# Results for aluminium vacancies: outward shift of the neighbours and maximum shift of a host atom

Each row gives outward shift of the neighbours and maximum shift of a host atom for one of 12 aluminium vacancies. The values come from PBE+D3(BJ) calculations in VASP.

```
crystal      crystal structure                                                defect  mean outward shift of neighbours (Å)  max. shift of a host atom (Å)
Al2SeS                     R3m  Al vacancy (next to 1 Al and 3 Se), cell of 27 atoms                                 -0.69                            1.1
Al2TeSe                    R3m  Al vacancy (next to 1 Al and 3 Te), cell of 27 atoms                                 -0.66                            1.1
Al4Se3S                   P3m1            Al vacancy (site 1 of 4), cell of 31 atoms                                 -0.66                            1.2
Al4SeS3                   P3m1            Al vacancy (site 3 of 4), cell of 31 atoms                                 -0.63                            1.3
Al4Te2SeS                 P3m1            Al vacancy (site 1 of 4), cell of 31 atoms                                 -0.56                            1.0
Al4TeSeS2                 P3m1            Al vacancy (site 4 of 4), cell of 31 atoms                                 -0.25                            1.7
Al3SbAs2                  P3m1           Al vacancy (next to 4 As), cell of 23 atoms                                 -0.21                            0.2
AlAs               zinc blende                          Al vacancy, cell of 31 atoms                                 -0.19                            0.2
AlPd4RuI2               I4/mmm                          Al vacancy, cell of 31 atoms                                 -0.06                            0.1
AlSbSe3                   P3m1                          Al vacancy, cell of 34 atoms                                 -0.04                            0.2
Al3Ga5Se6S2               P3m1            Al vacancy (site 1 of 3), cell of 47 atoms                                  0.03                            0.8
Al2GaB3N6                   Cm            Al vacancy (4-fold site), cell of 35 atoms                                  0.16                            0.2
```

The largest outward shift of the neighbours is found for the Al vacancy in Al2GaB3N6, with 0.16 Å. The smallest is found for the Al vacancy in Al2SeS, with -0.69 Å. Crystals with a larger maximum shift of a host atom mostly have a smaller outward shift of the neighbours. Compare the Al vacancy in Al4TeSeS2 with the Al vacancy in Al2SeS. The maximum shift of a host atom is 1.7 Å for the Al vacancy in Al4TeSeS2 and 1.1 Å for the Al vacancy in Al2SeS. The outward shift of the neighbours is -0.25 Å for the Al vacancy in Al4TeSeS2 and -0.69 Å for the Al vacancy in Al2SeS, so the Al vacancy in Al4TeSeS2 has the larger outward shift of the neighbours despite its larger maximum shift of a host atom. The mean outward shift of the neighbours is -0.43 Å for crystals that contain selenium, of which there are 8. For the rest it is -0.07 Å.